Results for crystals of three elements: exciton binding energy and energy of the first bright exciton

For 6 crystals of three elements, the table shows exciton binding energy and energy of the first bright exciton. These are results of HSE06+BSE calculations run in VASP. Relaxation of the structures was done first, with r2SCAN+D3(BJ).

```json
[
  {"crystal": "AlH2N", "structure": "P3m1", "binding energy of the lowest direct exciton (eV)": 0.99, "first bright exciton (eV)": 5.40},
  {"crystal": "ZnH6C2", "structure": "P2_1/c", "binding energy of the lowest direct exciton (eV)": 1.29, "first bright exciton (eV)": 4.47},
  {"crystal": "AgC2N3", "structure": "Cmcm", "binding energy of the lowest direct exciton (eV)": 0.68, "first bright exciton (eV)": 3.73},
  {"crystal": "ZrMo2O8", "structure": "C2/m", "binding energy of the lowest direct exciton (eV)": 0.89, "first bright exciton (eV)": 3.64},
  {"crystal": "CuC2N3", "structure": "Cmcm", "binding energy of the lowest direct exciton (eV)": 0.51, "first bright exciton (eV)": 3.09},
  {"crystal": "FeC5O5", "structure": "C2/c", "binding energy of the lowest direct exciton (eV)": 2.80, "first bright exciton (eV)": 2.44}
]
```

There is no clear relation between the energy of the first bright exciton and the exciton binding energy in this table. Taking the 3 crystals that contain nitrogen, the exciton binding energy averages 0.73 eV, against 1.66 eV for the remainder. At the top of the range in exciton binding energy stands FeC5O5, with 2.80 eV. At the bottom stands CuC2N3, with 0.51 eV.